## Band gap and formation energy for crystals of space group P4/nmm that contain oxygen

The table below lists the band gap and formation energy of 6 crystals of space group P4/nmm that contain oxygen, calculated with PBE in GPAW 26.7.0. For clarity, the mean atomic mass is derived from the formula and is not a calculated result.

\begin{tabular}{lrrr}
\hline
crystal & band gap (eV) & formation energy (eV/atom) & mean atomic mass (u) \\
\hline
YHO & 2.08 & -2.29 & 35.3 \\
Zn3SiO5 & 1.77 & -1.75 & 33.8 \\
LaCuSbO & 0.00 & -1.67 & 85.1 \\
YZnAsO & 1.22 & -1.83 & 61.3 \\
Hg3SiO5 & 0.00 & -1.03 & 78.9 \\
Cd3SiO5 & 0.95 & -1.61 & 49.5 \\
\hline
\end{tabular}

- Crystals with a larger band gap tend to have a lower formation energy, although the trend is not strict.
- One departure from the trend: Zn3SiO5 has a larger band gap than YZnAsO (1.77 eV versus 1.22 eV), while its formation energy is higher (-1.75 eV/atom versus -1.83 eV/atom).
- The formation energy rises at every step of the series Zn3SiO5 -1.75 eV/atom, Cd3SiO5 -1.61 eV/atom, Hg3SiO5 -1.03 eV/atom, in which one element descends its group.